Mean nearest-neighbour distance, density and formation energy of crystals that contain rhenium

For 19 crystals that contain rhenium, the table gives the mean nearest-neighbour distance, density and formation energy as calculated in VASP at the PBEsol level. The mean atomic mass is not a calculated result. It follows directly from the formula.

<table>
<tr><th>crystal</th><th>structure</th><th>mean nearest-neighbour distance (Å)</th><th>density (g/cm³)</th><th>mean atomic mass (u)</th><th>formation energy (eV/atom)</th></tr>
<tr><td>ReW4</td><td>R-3m</td><td>2.71</td><td>19.75</td><td>184</td><td>0.040</td></tr>
<tr><td>TaRe</td><td>P4/nmm</td><td>2.72</td><td>19.07</td><td>184</td><td>-0.150</td></tr>
<tr><td>Re2Pb</td><td>I4/mmm</td><td>2.70</td><td>17.68</td><td>193</td><td>0.603</td></tr>
<tr><td>CrRe2</td><td>P-3m1</td><td>2.63</td><td>17.14</td><td>141</td><td>0.197</td></tr>
<tr><td>Mn5Pt2Re</td><td>Amm2</td><td>2.43</td><td>14.63</td><td>106</td><td>-0.213</td></tr>
<tr><td>TiNbRe2</td><td>C2/m</td><td>2.68</td><td>13.94</td><td>128</td><td>-0.266</td></tr>
<tr><td>CoReGe2</td><td>P2_1</td><td>2.39</td><td>12.00</td><td>98</td><td>-0.072</td></tr>
<tr><td>NbReP2</td><td>Pmm2</td><td>2.45</td><td>9.72</td><td>85</td><td>-0.683</td></tr>
<tr><td>BaReBiSb</td><td>I4/mmm</td><td>3.00</td><td>9.65</td><td>164</td><td>-0.010</td></tr>
<tr><td>Mn2Re2O7</td><td>Fd-3m</td><td>2.00</td><td>7.83</td><td>54</td><td>-1.319</td></tr>
<tr><td>CsRe2O6</td><td>Fd-3m</td><td>2.07</td><td>7.38</td><td>67</td><td>-1.695</td></tr>
<tr><td>AgReO4</td><td>I4_1/a</td><td>1.87</td><td>7.37</td><td>60</td><td>-1.200</td></tr>
<tr><td>FeReS4</td><td>P2/m</td><td>2.24</td><td>7.13</td><td>62</td><td>-0.526</td></tr>
<tr><td>ReWTeSe9</td><td>P3m1</td><td>2.48</td><td>6.78</td><td>101</td><td>0.145</td></tr>
<tr><td>Sr2LiReO6</td><td>I4/m</td><td>2.04</td><td>6.37</td><td>46</td><td>-2.420</td></tr>
<tr><td>Re2MoO9</td><td>P-3m1</td><td>1.88</td><td>6.31</td><td>51</td><td>-1.778</td></tr>
<tr><td>ReMoO6</td><td>P4/mbm</td><td>1.88</td><td>5.84</td><td>47</td><td>-1.820</td></tr>
<tr><td>CrReO6</td><td>P4mm</td><td>1.75</td><td>5.47</td><td>42</td><td>-1.583</td></tr>
<tr><td>BaSrCaReS6</td><td>I-4</td><td>2.52</td><td>4.59</td><td>64</td><td>-1.241</td></tr>
</table>

Crystals with a higher density mostly have a higher mean atomic mass as well. The tendency does not hold for Mn2Re2O7 and ReWTeSe9. Although Mn2Re2O7 has a higher density (7.83 g/cm³ against 6.78 g/cm³), its mean atomic mass of 54 u is lower than the 101 u of ReWTeSe9. The volume per atom is 24.68 Å³ for ReWTeSe9 and 11.45 Å³ for Mn2Re2O7. This difference more than makes up for the heavier atoms of ReWTeSe9, which is why ReWTeSe9 has the lower density. For the 7 entries that contain oxygen, the mean density comes to 6.65 g/cm³. The other entries average 12.67 g/cm³. The density hardly separates NbReP2 (9.72 g/cm³) from BaReBiSb (9.65 g/cm³). Their mean atomic masses, 85 u and 164 u, are clearly apart. The density ranges from 4.59 g/cm³ for BaSrCaReS6 to 19.75 g/cm³ for ReW4.